## Computed band gaps for a set of crystals that contain cadmium

The table below collects the calculated band gaps of 15 crystals that contain cadmium, obtained with AM05 in Elk. Before these calculations, the structures were relaxed with another method, PBEsol. As for the mean atomic mass, it follows from the formula and involves no calculation.

```
crystal	structure	mean atomic mass (u)	band gap (eV)
CdHgTeSe	P3m1	130	0.00
CdTe	rock salt	120	0.00
HgCdSe2	P6_3mc	118	0.00
Cd2PbSe3	I-4m2	111	0.99
ZnCdTe2	P-4m2	108	0.93
Cd2TeSe	R3m	108	0.24
Cd2TeS	P-4m2	96	0.52
CdPbS2	Pmmn	96	0.63
ZnCd2Se3	I-4m2	88	0.72
Cd2SeS	P-4m2	84	0.79
Cd4SeS3	P-43m	78	0.95
ZnCd3SeS3	R3m	72	1.12
ZnCd2SeS2	P3m1	72	0.72
ZnCdSeS	P3m1	72	1.23
MgCd3SeS3	R3m	67	1.46
```

Where the band gap is larger, the mean atomic mass is usually lower. An exception appears with Cd2PbSe3 and ZnCd2Se3. Although Cd2PbSe3 has the larger band gap (0.99 eV against 0.72 eV), its mean atomic mass of 111 u is higher than the 88 u of ZnCd2Se3. For the 5 crystals that contain tellurium, the band gap averages 0.34 eV, whereas the other crystals average 0.86 eV.

Calculations with AM05 usually give band gaps smaller than those measured.